For 9 crystals that contain lithium, the formation energy, bulk modulus, mean nearest-neighbour distance and elastic constant C13 were computed with SevenNet-0 using SevenNet 0.13.0, and the results are given in the table.

```
crystal,formation energy (eV/atom),bulk modulus (GPa),mean nearest-neighbour distance (Å),C13 (GPa)
LiGaS2 (I-42d),-1.03,39,2.340,33.3
Li2TaNbO6 (R-3),-2.61,126,2.006,89.3
LiGaSn2O6 (R3),-1.75,133,2.026,77.3
LiTaO3 (R3c),-2.75,114,1.958,75.4
Ba2LiAlO4 (P4/mmm),-2.46,78,2.101,58.3
LiAgS (I4/mmm),-0.69,31,2.400,16.8
LiHf2InO6 (R3),-2.82,107,2.060,59.1
Na2Li2I2O (I4/mmm),-1.41,21,2.343,15.3
LiZr2BiO6 (R3),-2.60,87,2.116,50.0
```

At 89.3 GPa, Li2TaNbO6 has the highest elastic constant C13 in the table, and Na2Li2I2O, at 15.3 GPa, has the lowest. There is a general tendency for the bulk modulus to be higher when the elastic constant C13 is higher. Compared with LiGaSn2O6, Li2TaNbO6 has a higher elastic constant C13 (89.3 GPa versus 77.3 GPa) but a lower bulk modulus (126 GPa versus 133 GPa), contrary to the general pattern.